# Results for crystals of space group I4/mmm: calculated volume per atom, maximum atomic spin moment and density

This table reports calculated volume per atom, maximum atomic spin moment and density for 9 crystals of space group I4/mmm. All values come from PBEsol calculations performed in GPAW 26.7.0.

```
crystal,volume per atom (Å³),max. spin moment of an atom (μB),density (g/cm³)
CeNi2As2,16.1,0.193,8.42
CaCo2P2,13.7,0.522,5.33
Rb2NiO2,22.1,1.252,3.93
Fe,10.3,1.258,8.97
K2NiO2,19.3,1.260,2.91
Co2NiCu,10.7,1.662,9.30
AlFeCoNi,11.3,2.641,7.34
Cs2FeCl4,29.3,3.414,3.76
Na2MnF4,14.5,4.358,2.90
```

Co2NiCu shows the highest density in the set, 9.30 g/cm³, while the lowest density, 2.90 g/cm³, is found for Na2MnF4. In the majority of cases, the crystals of higher density are those of smaller volume per atom.

An exception is Rb2NiO2. Its density (3.93 g/cm³) is higher than that of Na2MnF4 (2.90 g/cm³), yet its volume per atom, 22.1 Å³, is larger than the 14.5 Å³ of Na2MnF4. Of the two, Rb2NiO2 is denser even though its atoms occupy more volume. The reason is the mean atomic mass, 52.3 u for Rb2NiO2 and 25.3 u for Na2MnF4. A further exception concerns CeNi2As2 and CaCo2P2: CeNi2As2 has the higher density (8.42 g/cm³ against 5.33 g/cm³), yet its volume per atom is larger than that of CaCo2P2 (16.1 Å³ against 13.7 Å³). The larger volume per atom of CeNi2As2 is outweighed by the mass of its atoms, which average 81.5 u against 44.0 u for CaCo2P2. For this reason CeNi2As2 is the denser crystal.